Consider the 16 crystals of space group Pm that contain sulfur in the table below, whose mean nearest-neighbour distance and density have been obtained from r2SCAN+D3(BJ) calculations run in VASP 6.6.1. The mean atomic mass in the table is not a result of the calculations but follows directly from the formula.

```
crystal,mean nearest-neighbour distance (Å),density (g/cm³),mean atomic mass (u)
YTaSe2S4,2.376,5.293,70
VMo3Se2S6,2.395,5.215,57
NbMo3Se2S6,2.431,5.368,61
Ga8Te3Se3S2,2.450,4.971,78
NbW3Se3S5,2.453,7.410,87
TaAlSe2S2,2.454,5.574,72
TiSnSe3S,2.537,5.110,73
NbW3Te4S4,2.555,7.884,107
Hf2Sn2Se3S5,2.574,5.694,83
Sn2SeS3,2.593,4.792,69
Hf2Sn2TeSe4S3,2.608,6.081,95
SnSeS,2.614,5.146,77
ZrHfTeSeS2,2.625,5.865,90
WMo3Te7S,2.680,7.784,116
Sn4Se7S,2.680,5.668,88
InBiTeS2,2.710,6.282,103
```

There is a general tendency for the mean atomic mass to be higher in crystals whose density is higher, even if not every pair follows it. A case that runs against it is NbMo3Se2S6, whose density of 5.368 g/cm³ exceeds the 4.971 g/cm³ of Ga8Te3Se3S2, while its mean atomic mass of 61 u is lower than the value for Ga8Te3Se3S2, 78 u. The density of Ga8Te3Se3S2 is lower than that of NbMo3Se2S6 even though Ga8Te3Se3S2 has the heavier atoms. This is explained by the volume per atom, which is 25.92 Å³ for Ga8Te3Se3S2 and only 18.85 Å³ for NbMo3Se2S6. Because density equals mean atomic mass over volume per atom, the extra room taken by each atom of Ga8Te3Se3S2 more than cancels its extra mass. The density is highest for NbW3Te4S4, at 7.884 g/cm³, and lowest for Sn2SeS3, at 4.792 g/cm³. Calculations of this kind do not show whether all of these crystals can actually be made, and some of them exist only on paper.